## Calculated density and mean nearest-neighbour distance of crystals of space group R-3m

Below are calculated values of the density and mean nearest-neighbour distance for 17 crystals of space group R-3m. The method is LDA, and the program is Quantum ESPRESSO 7.5. The column with the mean atomic mass is not a computed result. It is derived from the formula.

```
crystal   density (g/cm³)  mean atomic mass (u)  mean nearest-neighbour distance (Å)
ZnAu3              17.247                164.07                               2.6974
Bi2Te3              8.165                160.15                               3.0777
W2N                18.003                127.23                               2.1407
NiPt               16.640                126.89                               2.5772
In2Te3              7.083                122.49                               2.9172
Sb                  6.903                121.76                               2.9053
BaZn                5.593                101.36                               3.3809
MgTe                4.076                 75.95                               2.7626
SiPb3S8             5.398                 75.51                               2.4556
Mo2N                9.870                 68.64                               2.1153
RbKSn2O3            4.697                 58.57                               2.2903
Mo2P2O              5.169                 53.97                               2.0622
ZrNb3C4             7.740                 52.25                               2.2291
InAlN2              6.960                 42.45                               2.1192
MgCl2               2.519                 31.74                               2.4686
GaAlN2              5.982                 31.18                               2.0397
Al2PN               3.552                 24.74                               2.2023
```

At the top of the range in density stands W2N, with 18.003 g/cm³. At the bottom stands MgCl2, with 2.519 g/cm³. The table shows a link between the two properties. A higher mean atomic mass mostly comes with a higher density. Compare MgTe with InAlN2. The mean atomic mass is higher for MgTe (75.95 u) than for InAlN2 (42.45 u). Still, the density of MgTe is lower, at 4.076 g/cm³ against 6.960 g/cm³. The lower density of MgTe comes from the room its atoms take up. The volume per atom is 30.94 Å³, against 10.13 Å³ for InAlN2. The heavier atoms of MgTe do not offset this. BaZn and ZrNb3C4 also depart from the trend. With 101.36 u, BaZn has a higher mean atomic mass than ZrNb3C4, which has 52.25 u. The density of BaZn (5.593 g/cm³) is still lower than the density of ZrNb3C4 (7.740 g/cm³). BaZn has the heavier atoms, yet it is the less dense of the two. The reason is the volume per atom, 30.09 Å³ for BaZn and 11.21 Å³ for ZrNb3C4. The extra room more than makes up for the extra mass.